The 16 crystals of space group P6_3/mmc considered here were each calculated with PBEsol, using GPAW 26.7.0, and their volume per atom and density are collected in the table.

```
crystal  volume per atom (Å³)  density (g/cm³)
Rb3As                  41.855              3.3
HgSe                   27.950              8.3
ScAs                   24.433              4.1
YGa3                   18.730              6.6
LuAl3                  18.149              5.9
Zr2InC                 17.819              7.2
Ti2Sn                  17.650              6.7
Ag2S                   16.893              8.1
ZrOs2                  16.406             15.9
Zr3AlC2                15.579              5.8
TiZn2                  14.368              6.9
Rh3W                   13.945             14.7
Mn3W2Si                12.372             12.5
GaNi2                  11.458              9.0
Mn3Ir                  11.343             13.1
HfTaN2                 10.914             14.7
```

Of all entries, Rb3As has the largest volume per atom and HfTaN2 the smallest volume per atom, at 41.855 Å³ and 10.914 Å³ respectively. In the majority of cases, the crystals of higher density are those of smaller volume per atom.

One departure from the trend concerns HgSe and Zr3AlC2. With 8.3 g/cm³ against 5.8 g/cm³, HgSe has the higher density, but its volume per atom (27.950 Å³) is larger than that of Zr3AlC2 (15.579 Å³). The larger volume per atom of HgSe is outweighed by the mass of its atoms, which average 139.8 u against 54.1 u for Zr3AlC2. For this reason HgSe is the denser crystal. A further exception concerns ZrOs2 and GaNi2: ZrOs2 has the higher density (15.9 g/cm³ against 9.0 g/cm³), yet its volume per atom is larger than that of GaNi2 (16.406 Å³ against 11.458 Å³). Although ZrOs2 has the larger volume per atom, it is the denser of the two. This follows from the mean atomic mass, which is 157.2 u for ZrOs2 against 62.4 u for GaNi2.